Calculated with PBE in VASP, the volume per atom, formation energy and maximum atomic spin moment of 10 crystals that contain tantalum are listed here. Mean atomic mass needs no calculation and is derived from the formula.

```
crystal	structure	volume per atom (Å³)	formation energy (eV/atom)	max. spin moment of an atom (μB)	mean atomic mass (u)
TaCr6Ge4Sn2	P6/mmm	15.0	0.056	0.00	79
Ta6V4Au5	P4_2/mnm	16.8	-0.003	0.72	152
Ta5Fe2Co3C5	Pmmn	10.4	-0.149	0.64	84
Ta3MnRu4C2	P4/mbm	12.9	-0.163	0.00	103
Ta4Fe2B	Fd-3m	14.6	-0.259	1.31	121
Ta2GaCo3	P6_3/mmc	13.2	-0.283	0.00	101
Ta2Nb2Co4Si7	I4/mmm	13.1	-0.658	0.00	65
TaMnP2	P-3m1	14.4	-0.692	2.11	74
Ti2TaVO8	Immm	10.9	-2.829	1.60	38
HfTiTaNbO8	P-1	12.0	-2.923	0.68	52
```

- Crystals with a higher formation energy mostly have a higher mean atomic mass as well.
- The tendency fails for TaCr6Ge4Sn2 and Ta4Fe2B: formation energy 0.056 eV/atom against -0.259 eV/atom, mean atomic mass 79 u against 121 u. The crystal with the higher formation energy, TaCr6Ge4Sn2, has the lower mean atomic mass.
- At the ends of the formation energy range stand HfTiTaNbO8, with -2.923 eV/atom, and TaCr6Ge4Sn2, with 0.056 eV/atom.